# Calculated maximum shift of a host atom, gap between filled and empty levels, defect formation energy and outward shift of the neighbours for point defects in crystals that contain tellurium

Below are 10 point defects in crystals that contain tellurium. Their maximum shift of a host atom, gap between filled and empty levels, defect formation energy and outward shift of the neighbours come from calculations with PBE, run in VASP.

| crystal | crystal structure | defect | max. shift of a host atom (Å) | gap between filled and empty levels (eV) | defect formation energy (eV) | mean outward shift of neighbours (Å) |
|---|---|---|---|---|---|---|
| CdHgTeSe | R3m | Te vacancy, cell of 27 atoms | 0.8 | 0.71 | 1.428 | -0.43 |
| Cd4TeSe3 | P3m1 | Se vacancy (site 1 of 3), cell of 31 atoms | 0.8 | 0.57 | 2.689 | -0.11 |
| Zn3TeSeS | P3m1 | Te vacancy, cell of 23 atoms | 0.6 | 0.86 | 2.569 | -0.27 |
| GeSb2Te2Se2 | – | Te vacancy (3-fold site), sheet, cell of 27 atoms | 0.3 | 0.48 | 1.223 | -0.13 |
| Sb2TeSe2 | – | Sb vacancy (next to 3 Se and 3 Te), sheet, cell of 34 atoms | 0.2 | 0.00 | 2.100 | 0.00 |
| Mg4TeSeS2 | P3m1 | Se-on-Te antisite, cell of 32 atoms | 0.2 | 1.51 | -0.975 | -0.15 |
| MgZnCd2Te4 | Cm | Cd-on-Zn antisite, cell of 32 atoms | 0.2 | 1.03 | -0.057 | 0.15 |
| Zn4TeSe3 | P-43m | Te-on-Se antisite, cell of 32 atoms | 0.1 | 0.96 | 0.546 | 0.13 |
| Mg5Te3Se2 | C2/m | Mg vacancy (site 3 of 3), cell of 39 atoms | 0.1 | 0.00 | 2.966 | 0.07 |
| BiSbTe3 | – | Sb-on-Bi antisite, sheet, cell of 20 atoms | 0.1 | 0.71 | 0.281 | -0.06 |

The Mg vacancy in Mg5Te3Se2 has the highest defect formation energy in the table, 2.966 eV. At the other end, the Se-on-Te antisite in Mg4TeSeS2 has the lowest defect formation energy, -0.975 eV. Most crystals with a higher defect formation energy have a smaller gap between filled and empty levels. This is a tendency, not a strict rule. The tendency does not hold everywhere. Take the Te vacancy in Zn3TeSeS and the Te vacancy in GeSb2Te2Se2. The defect formation energy of the Te vacancy in Zn3TeSeS is 2.569 eV and that of the Te vacancy in GeSb2Te2Se2 is 1.223 eV, so the Te vacancy in Zn3TeSeS has the higher defect formation energy. Even so, the gap between filled and empty levels of the Te vacancy in Zn3TeSeS is larger than that of the Te vacancy in GeSb2Te2Se2, 0.86 eV compared with 0.48 eV.

Two points apply to the defects. They are neutral, and their energies are for exchange of atoms with the pure elements.